Niobium-doped crystals: substitution energy and change in volume per atom

For 8 niobium-doped crystals, the substitution energy and change in volume per atom were calculated with MACE-MPA-0. The calculations were run in MACE 0.3.16, and the results are collected in the table.

| crystal | crystal structure | defect | substitution energy (eV) | change in volume (%) |
|---|---|---|---|---|
| Hf4TiC5 | R-3m | Nb-doped, cell of 30 atoms | 0.759 | -0.719 |
| Zr3HfO8 | P-4m2 | Nb-doped, cell of 48 atoms | 2.053 | -0.511 |
| Au | fcc | Nb-doped, cell of 27 atoms | 0.142 | -0.054 |
| Ta | bcc | Nb-doped, cell of 32 atoms | -0.018 | 0.037 |
| TaRe2 | I4/mmm | Nb-doped, cell of 27 atoms | -0.872 | 0.762 |
| TaV4Mo | F-43m | Nb-doped, cell of 24 atoms | 1.013 | 1.430 |
| V3Si | Pm-3n | Nb-doped, cell of 32 atoms | 0.391 | 1.762 |
| TiO2 | I4_1/amd | Nb-doped, cell of 30 atoms | 1.511 | 2.249 |

No clear relation between change in volume per atom and substitution energy is seen in this table. The highest substitution energy in the table is found for Nb-doped Zr3HfO8 (2.053 eV), the lowest for Nb-doped TaRe2 (-0.872 eV). Only neutral defects are considered, and atoms are taken to be exchanged with the pure elements in the energies given.